### Table of net spin moment per atom and Drude plasma energy, crystals that contain silver

The following table contains the net spin moment per atom and Drude plasma energy of 6 crystals that contain silver. All values are calculated, using PBE in VASP.

| crystal | net moment per atom (μB) | Drude plasma energy (eV) |
|---|---|---|
| Co2Cu2Ag (R3m) | 0.7 | 6.405 |
| Co2CuAg (P3m1) | 0.8 | 6.255 |
| CoCu2Ag (Cmmm) | 0.4 | 5.843 |
| TiTaAg2 (P4/mmm) | 0.2 | 5.715 |
| NiAg2Pt (P3m1) | 0.2 | 5.475 |
| CoAg2Ru (Heusler) | 0.8 | 5.157 |

The Drude plasma energy ranges from 5.157 eV for CoAg2Ru to 6.405 eV for Co2Cu2Ag. No clear relation between the net spin moment per atom and the Drude plasma energy is apparent in this table. For the 3 entries that contain copper, the Drude plasma energy averages 6.168 eV. The remaining entries average 5.449 eV.